Table of effective hole mass, effective electron mass and band gap for crystals of three elements

The effective hole mass, effective electron mass and band gap below were calculated for 9 crystals of three elements with r2SCAN+D3(BJ), using GPAW 26.7.0. Before these calculations, the crystal structures had been relaxed with PBE. The mean atomic mass is not a calculated result but follows from the formula.

```
crystal,structure,mean atomic mass (u),hole mass (mₑ),electron mass (mₑ),band gap (eV)
BaLiBi,P-62m,117.8,0.205,0.2,0.9
GaAlSb2,P3m1,85.1,0.120,0.1,0.6
Al3SbAs2,P3m1,58.8,0.267,0.1,1.0
Mg4TeSe3,P-43m,57.7,0.540,0.2,2.7
Cu3AgCl4,P-43m,55.0,1.086,0.3,0.7
SrCdF4,P4/mmm,46.0,2.035,0.5,4.6
Na3SbS4,P-42_1c,39.9,1.051,0.9,2.3
AlInO3,R3c,38.0,2.699,0.3,2.9
Al2CS,R3m,24.5,0.504,0.3,1.3
```

At 2.699 mₑ, the effective hole mass of AlInO3 is the largest in the table. At 0.120 mₑ, that of GaAlSb2 is the smallest. In most cases, a crystal with a larger effective electron mass also has a larger effective hole mass. Not all crystals follow this. Na3SbS4 has a larger effective electron mass than AlInO3 (0.9 mₑ against 0.3 mₑ) but a smaller effective hole mass (1.051 mₑ against 2.699 mₑ).